# Computed band gap and ionisation energy of films with (100) faces

This table holds 14 films with (100) faces. Its columns give the band gap and ionisation energy. All values came from PBEsol calculations in CP2K 2026.2. A prior relaxation with PBE supplied the crystal structures.

| crystal | crystal structure | film | band gap (eV) | ionisation energy (eV) |
|---|---|---|---|---|
| TiBrCl(100) | P4/nmm | 4.6 Å | 0.2 | 3.6 |
| AlGa2Sb2As(100) | Imm2 | 8.6 Å | 0.4 | 4.7 |
| TeSe(100) | C2 | 22.0 Å | 0.6 | 5.3 |
| Al3Ga2As3P2(100) | Imm2 | 6.0 Å | 0.3 | 5.4 |
| Sr2TiSnO6(100) | I4/m | 5.7 Å | 2.9 | 5.5 |
| InBiO3(100) | Pnma | 6.1 Å | 1.7 | 5.7 |
| GaAlN2(100) | Pca2_1 | 8.2 Å | 2.0 | 5.8 |
| TaVO5(100) | Pmn2_1 | 9.4 Å | 1.6 | 6.7 |
| YNbO4(100) | P2_1 | 10.4 Å | 2.9 | 6.9 |
| SrBr2(100) | Pnma | 5.8 Å | 4.4 | 7.2 |
| ZrO2(100) | Pca2_1 | 8.0 Å | 3.6 | 7.3 |
| ZrHfO4(100) | P2_1 | 15.3 Å | 3.5 | 7.3 |
| NaTaO3(100) | Cmcm | 7.2 Å | 4.0 | 7.5 |
| SiO2(100) | I4_1/amd | 3.5 Å | 5.1 | 8.3 |

A larger band gap generally went with a higher ionisation energy. This was a tendency, not a strict rule. Compare Sr2TiSnO6(100) with TaVO5(100). The band gap of Sr2TiSnO6(100) was 2.9 eV, that of TaVO5(100) was 1.6 eV. The ionisation energy came to 5.5 eV and 6.7 eV. So the ionisation energy of Sr2TiSnO6(100) was lower, against the tendency. The mean ionisation energy was 6.9 eV for the 8 crystals that contain oxygen. It was 5.3 eV for all other crystals. The highest ionisation energy belonged to SiO2(100). It came to 8.3 eV. The lowest belonged to TiBrCl(100), at 3.6 eV.